Calculated net spin moment per atom, formation energy and volume per atom of crystals of three elements

The following table gives calculated values for the net spin moment per atom, formation energy and volume per atom of 11 crystals of three elements. The calculations were carried out in VASP 6.6.1 with PBE. Unlike the other columns, the mean atomic mass does not come from the calculations but from the formula of each crystal. With PBE, calculated volumes are usually a little larger than measured ones, which makes the densities slightly too low.

| crystal | structure | mean atomic mass (u) | net moment per atom (μB) | formation energy (eV/atom) | volume per atom (Å³) |
|---|---|---|---|---|---|
| ScNiSi3 | Cmmm | 37.6 | 0.00 | -0.622 | 15.3 |
| Mg3Mn4Al2 | P-1 | 38.5 | 0.37 | 0.062 | 15.9 |
| Mn11Fe12C6 | Fm-3m | 46.4 | 1.04 | 0.014 | 9.6 |
| Mn2RhC2 | Cmcm | 47.4 | 1.06 | 0.380 | 9.9 |
| SrFe5P3 | Cmcm | 51.1 | 0.58 | -0.567 | 13.7 |
| Nb7Ni6B8 | P6/m | 51.9 | 0.00 | -0.549 | 11.0 |
| FeRhSi | Pnma | 62.3 | 0.79 | -0.486 | 12.6 |
| CoRuAs | Pnma | 78.3 | 0.20 | -0.015 | 13.1 |
| Y6V4Rh13 | Im-3m | 90.2 | 0.15 | -0.550 | 17.9 |
| Co3IrRu3 | P3m1 | 96.0 | 0.64 | 0.084 | 12.8 |
| Lu4CoNi2 | P-3 | 125.2 | 0.00 | -0.356 | 20.0 |

There is a general tendency for the net spin moment per atom to be smaller where the volume per atom is larger. The tendency does not hold for every pair. Compare Mg3Mn4Al2 and Nb7Ni6B8: Mg3Mn4Al2 has the larger volume per atom (15.9 Å³ against 11.0 Å³), while its net spin moment per atom is larger (0.37 μB against 0.00 μB). The 3 crystals that contain nickel have a mean net spin moment per atom of 0.00 μB, while the others have a mean of 0.60 μB.